We calculated the minimum direct gap, volume per atom and density for 9 crystals that contain lithium, using MS2 in GPAW, and collected the results in the table that follows. The mean atomic mass isn't a result of the calculations. It follows directly from the formula.

| crystal | structure | minimum direct gap (eV) | volume per atom (Å³) | density (g/cm³) | mean atomic mass (u) |
|---|---|---|---|---|---|
| LiHfAlPd | F-43m | 1.315 | 15.46 | 8.563 | 79.7 |
| LiRhO2 | R-3m | 2.113 | 9.54 | 6.172 | 35.5 |
| BaLiBi | P-6m2 | 0.499 | 33.24 | 5.882 | 117.8 |
| Li2GeTe3 | Imm2 | 0.293 | 29.96 | 4.335 | 78.2 |
| Li3Sb | Fm-3m | 2.929 | 17.21 | 3.438 | 35.6 |
| LiMgAs | half-Heusler | 2.362 | 19.46 | 3.020 | 35.4 |
| NaLi2As | Heusler | 2.324 | 16.18 | 2.869 | 27.9 |
| LiCl | wurtzite | 6.751 | 20.21 | 1.741 | 21.2 |
| Li3P | P6_3/mmc | 2.468 | 14.44 | 1.489 | 12.9 |

Looking across the table, a higher mean atomic mass tends to come with a smaller minimum direct gap. The tendency does not hold for every pair. Li3Sb has the higher mean atomic mass (35.6 u against 27.9 u for NaLi2As), yet its minimum direct gap of 2.929 eV is larger than that of NaLi2As, at 2.324 eV. Of all the crystals here, the minimum direct gap is largest for LiCl (6.751 eV) and smallest for Li2GeTe3 (0.293 eV).